# Crystals of space group Pm that contain selenium compared by volume per atom, density and minimum direct gap

Each row gives one of 8 crystals of space group Pm that contain selenium. The columns hold the volume per atom, density and minimum direct gap, as calculated with r2SCAN+D3(BJ) in VASP 6.6.1.

```
crystal       volume per atom (Å³)  density (g/cm³)  minimum direct gap (eV)
WTeSe                         23.2            9.318                    1.108
WMoSe3S                       19.9            7.643                    1.389
Mo4Se7S                       20.1            6.653                    1.306
ZrPtSe2S2                     21.8            6.452                    0.906
Sc2Sb2Te3Se3                  28.3            5.594                    0.556
HfTiSe2S2                     22.2            5.592                    0.450
Zr4Se7S                       25.2            5.215                    0.680
ZrSeS2                        22.1            4.397                    1.252
```

A larger minimum direct gap usually goes with a smaller volume per atom here. This is a tendency, not a strict rule. Zr4Se7S has a larger minimum direct gap than HfTiSe2S2, at 0.680 eV against 0.450 eV. Yet its volume per atom is larger, at 25.2 Å³ against 22.2 Å³. Of all entries, Sc2Sb2Te3Se3 shows the largest volume per atom (28.3 Å³). The smallest volume per atom belongs to WMoSe3S (19.9 Å³).